The minimum direct gaps of crystals of three elements

The following table lists 12 crystals of three elements together with their minimum direct gaps, values that were obtained from DD-RSH-CAM calculations carried out in VASP 6.6.1. The crystal structures used in these calculations had previously been relaxed with HSE06. Whereas the other quantities were calculated, the mean atomic mass is obtained directly from the formula of each crystal.

```
crystal,structure,minimum direct gap (eV),mean atomic mass (u)
SrHfO3,R-3c,7.0,62.8
YGaO3,cubic perovskite,6.0,41.3
SrWS4,I4_1/a,2.6,66.6
BaPb3O4,I4mm,3.9,102.9
SrPb3O4,I4mm,3.8,96.7
CaWS4,I4_1/a,2.1,58.7
BaTiO3,Amm2,5.6,46.6
V2Zn2O7,C2/m,5.6,31.3
AgInTe2,I-42d,1.1,119.5
SrSiAs2,I-42d,1.7,66.4
Sr2SiO4,I4/mmm,7.8,38.2
SrSnO3,R-3c,4.8,50.9
```

Within this set, Sr2SiO4 has the largest minimum direct gap, at 7.8 eV, whereas AgInTe2 has the smallest minimum direct gap, at 1.1 eV. On the whole, crystals with a higher mean atomic mass tend to have a smaller minimum direct gap, although the tendency is not without exceptions. An exception can be seen in BaPb3O4 compared with CaWS4, since BaPb3O4 has a higher mean atomic mass (102.9 u as opposed to 58.7 u) but a larger minimum direct gap (3.9 eV as opposed to 2.1 eV). A further exception is found for SrHfO3 and BaTiO3. Of the two, SrHfO3 has the higher mean atomic mass (62.8 u against 46.6 u), yet its minimum direct gap of 7.0 eV is larger than the 5.6 eV of BaTiO3. The 8 crystals that contain oxygen have a mean minimum direct gap of 5.6 eV, while the remaining ones have a mean of 1.9 eV.